Calculations with MS2 in VASP were carried out for 12 crystals of three elements, and the resulting density, formation energy and volume per atom are tabulated below. Mean atomic masses are taken from the chemical formula and are not results of the calculations.

| crystal | structure | density (g/cm³) | mean atomic mass (u) | formation energy (eV/atom) | volume per atom (Å³) |
|---|---|---|---|---|---|
| Cs3KAu4 | Im-3m | 6.9 | 153.2 | -0.07 | 36.829 |
| Li2MgPb | Heusler | 5.3 | 61.3 | -0.27 | 19.349 |
| LiRuPb2 | Heusler | 11.5 | 130.6 | 0.09 | 18.782 |
| Nb6InSn | Pm-3 | 8.9 | 98.9 | -0.16 | 18.367 |
| Li2MgSn | Heusler | 3.6 | 39.2 | -0.35 | 18.192 |
| MgZrO3 | P4mm | 3.9 | 32.7 | -2.95 | 14.078 |
| Si3Sn3N8 | Pm | 5.0 | 39.5 | -0.36 | 13.116 |
| Mg2CdN2 | P-3m1 | 5.0 | 37.8 | -0.29 | 12.593 |
| Zr3HfN4 | Pm-3m | 8.9 | 63.5 | -1.87 | 11.810 |
| Na2NiF6 | Fm-3m | 3.4 | 24.3 | -2.18 | 11.718 |
| ZrTa3C4 | Pm-3m | 12.4 | 85.3 | -0.67 | 11.395 |
| TaVO5 | P2/m | 6.6 | 44.6 | -2.55 | 11.210 |

- LiRuPb2 has the highest formation energy of the table, 0.09 eV/atom, and MgZrO3 the lowest, -2.95 eV/atom.
- The volume per atom mostly increases along with the formation energy.
- This does not hold for ZrTa3C4 and MgZrO3. The formation energy of ZrTa3C4 is higher, -0.67 eV/atom against -2.95 eV/atom, while its volume per atom is smaller, 11.395 Å³ against 14.078 Å³.
- Averaged over the 3 crystals that contain zirconium, the formation energy is -1.83 eV/atom. Over the other crystals it is -0.68 eV/atom.